This table holds calculated values of the density of states near the Fermi level and net spin moment per atom for 14 crystals that contain nitrogen. The calculations were done in SIESTA at the revPBE level. All structures had first been relaxed with PBE, and the calculations were then done on those structures.

```
crystal      structure  DOS within 0.2 eV of the Fermi level (states/eV per atom)  net moment per atom (μB)
VCo3N            Pm-3m                                                       1.02                      0.96
Mg2Mn6CN        P4/mmm                                                       0.93                      1.23
ZnFe3N           Pm-3m                                                       0.90                      1.22
Fe3NiN           Pm-3m                                                       0.90                      1.65
Mn6Co2CN        P4/mmm                                                       0.88                      1.91
Fe3PdN           Pm-3m                                                       0.79                      1.68
Fe3RhN           Pm-3m                                                       0.78                      1.81
VMnN2             R-3m                                                       0.64                      0.91
Sc2Fe2N3Cl3      P-6m2                                                       0.62                      0.70
Mn6Hg2CN        P4/mmm                                                       0.56                      1.91
Mn6Cd2CN        P4/mmm                                                       0.56                      1.85
Mn6Ni2CN        P4/mmm                                                       0.56                      1.75
CrMoCN             R3m                                                       0.41                      0.32
HfCr2AlN4         P2/m                                                       0.19                      0.64
```

The 6 crystals that contain manganese have a mean net spin moment per atom of 1.59 μB, while the others have a mean of 1.12 μB. In this table, the net spin moment per atom and the density of states near the Fermi level show no clear relation to each other.

These calculations are silent on whether the crystals can be made in practice. Several of them may exist only on paper.